# Calculated lattice parameter a and density for crystals with the rock-salt structure

Here are 13 crystals with the rock-salt structure with their lattice parameter a and density. These values come from r2SCAN+rVV10 calculations run in VASP 6.6.1. Unlike the other columns, the mean atomic mass is simply worked out from the formula.

```
crystal  a (Å)  mean atomic mass (u)  density (g/cm³)
LiF      3.966                  13.0              2.8
FeO      4.254                  35.9              6.2
TaN      4.399                  97.5             15.2
NaF      4.549                  21.0              3.0
ZrC      4.705                  51.6              6.6
NaH      4.761                  12.0              1.5
KF       5.279                  29.0              2.6
InPd     5.418                 110.6              9.2
ScSi     5.462                  36.5              3.0
EuS      5.821                  92.0              6.2
InSb     6.065                 118.3              7.0
BaCu     6.570                 100.4              4.7
BaTe     7.049                 132.5              5.0
```

The highest density in the table belongs to TaN (15.2 g/cm³). The lowest belongs to NaH (1.5 g/cm³). On the whole, mean atomic mass and density rise together here. Where the mean atomic mass is higher, the density is usually higher as well. Compare BaTe with TaN. Although BaTe has the higher mean atomic mass, 132.5 u against 97.5 u, its density of 5.0 g/cm³ is lower than that of TaN, 15.2 g/cm³. Although BaTe has the heavier atoms, it is less dense than TaN, because its volume per atom is 43.78 Å³ compared with 10.63 Å³. Density is mass over volume, and here the volume wins. The mean density is 2.8 g/cm³ for the 3 crystals that contain fluorine and 6.5 g/cm³ for all the others.